# Calculated band gap and density for crystals of space group P-4m2 that contain oxygen

The table lists band gap and density for 6 crystals of space group P-4m2 that contain oxygen. I calculated every value with r2SCAN, running the unnamed code.

\begin{tabular}{lrr}
\hline
crystal & band gap (eV) & density (g/cm³) \\
\hline
TiSi3O8 & 4.71 & 1.94 \\
YTaO4 & 2.86 & 8.11 \\
Lu2O3 & 1.58 & 9.03 \\
TaBiO4 & 1.44 & 10.14 \\
HfSi3O8 & 5.25 & 2.75 \\
ZrSi3O8 & 5.21 & 2.12 \\
\hline
\end{tabular}

Crystals with a higher density mostly have a smaller band gap, though not in every case. HfSi3O8 and TiSi3O8 go the other way. The density is 2.75 g/cm³ for HfSi3O8 and 1.94 g/cm³ for TiSi3O8, so higher for HfSi3O8, but the band gap of HfSi3O8 is larger, 5.25 eV against 4.71 eV.